This covers 13 single layers that contain oxygen. The band gap and mean nearest-neighbour distance in the table were all obtained from PBE calculations in GPAW.

```
crystal	band gap (eV)	mean nearest-neighbour distance (Å)
SnO2	2.683	2.11
CuGeO2	0.000	1.98
Sn2Pb2S3O	1.761	2.44
CuPbO2	0.000	2.06
CaSnO2	1.851	2.16
Ca2CuBr2O2	0.000	2.42
SrBi2O4	2.822	2.14
BaBi2O4	2.971	2.17
Mg2SnSe6O	1.575	2.40
PtO2	1.660	2.05
CuSnO2	0.000	2.03
Zn4GePb3O8	1.752	2.08
GeSnO4	2.798	1.98
```

Comparing the band gap with the mean nearest-neighbour distance across the table, there is no clear pattern.